Computed density and mean nearest-neighbour distance of crystals that contain oxygen

For 10 crystals that contain oxygen, the table gives the density and mean nearest-neighbour distance calculated with r2SCAN in VASP. The mean atomic mass is not a calculated result but follows from the formula.

| crystal | mean atomic mass (u) | density (g/cm³) | mean nearest-neighbour distance (Å) |
|---|---|---|---|
| Hf2N2O (I4/mmm) | 80.20 | 7.76 | 2.016 |
| ScPb2BiO6 (Pmm2) | 76.43 | 8.70 | 2.124 |
| BiSbO4 (P-4m2) | 65.79 | 8.62 | 2.164 |
| BaSrAgSbO6 (I-4) | 55.06 | 6.51 | 2.137 |
| Sr6GeO8 (Fm-3m) | 48.42 | 4.77 | 2.272 |
| Na2Sb4O11 (R-3c) | 41.71 | 5.88 | 2.034 |
| CsRbAl2As2O7 (Imm2) | 41.09 | 3.73 | 1.959 |
| Zr3SiO8 (Immm) | 35.81 | 5.16 | 1.917 |
| CaGeO3 (R-3c) | 32.14 | 3.70 | 1.834 |
| AlPO4 (I-4) | 20.33 | 2.19 | 1.559 |

The highest density in the table belongs to ScPb2BiO6 (8.70 g/cm³), the lowest to AlPO4 (2.19 g/cm³). As a rule, a higher mean atomic mass goes with a higher density in this table, though not in every case. One exception is Hf2N2O: its mean atomic mass is higher than that of ScPb2BiO6 (80.20 u against 76.43 u), yet its density is lower (7.76 g/cm³ against 8.70 g/cm³). Although the atoms of Hf2N2O are heavier, it is the less dense of the two because they take up more room, with a volume per atom of 17.151 Å³ against 14.582 Å³ for ScPb2BiO6. Since density is the mean atomic mass divided by the volume per atom, this accounts for the difference.